Below are 10 point defects in crystals that contain potassium. For each one the table gives the maximum atomic spin moment and maximum gap near the Fermi level, as calculated with HSE06@PBE in GPAW 26.7.0. For the record, PBE was used to relax the crystal structures before these values were calculated.

\begin{tabular}{lrrrr}
\hline
crystal & crystal structure & defect & max. spin moment of an atom (μB) & max. gap near the Fermi level (eV) \\
\hline
KAlMo2O8 & P-3m1 & Mo interstitial, cell of 37 atoms & 1.664 & 2.6 \\
KNbF6 & P4\_2/mcm & Mo-doped, cell of 32 atoms & 0.819 & 4.3 \\
K5Br2Cl3 & C2/m & 16.7\% S & 0.440 & 2.8 \\
CsK3Br4 & Im-3m & Te-doped, cell of 32 atoms & 0.335 & 2.6 \\
K2Te & Immm & Sb-doped, +1\% biaxial strain in the (110) plane, cell of 24 atoms & 0.251 & 0.9 \\
KSbS2 & C2/c & S-on-Sb antisite, cell of 32 atoms & 0.236 & 1.0 \\
KSbP2S7 & C2 & P vacancy, cell of 32 atoms & 0.164 & 1.3 \\
K6BiSbS8 & Cm & 16.7\% Sr & 0.132 & 1.0 \\
KLaCl4 & R-3m & Cl vacancy (10-fold site), cell of 23 atoms & 0.104 & 5.3 \\
KAuCl4 & P2\_1/c & Zn-doped, cell of 24 atoms & 0.096 & 2.5 \\
\hline
\end{tabular}

Knowing the maximum atomic spin moment of a crystal in this set tells you little about its maximum gap near the Fermi level. Splitting the table, the 3 entries that contain sulfur come out at a mean maximum gap near the Fermi level of 1.1 eV, compared with 3.0 eV for the remainder.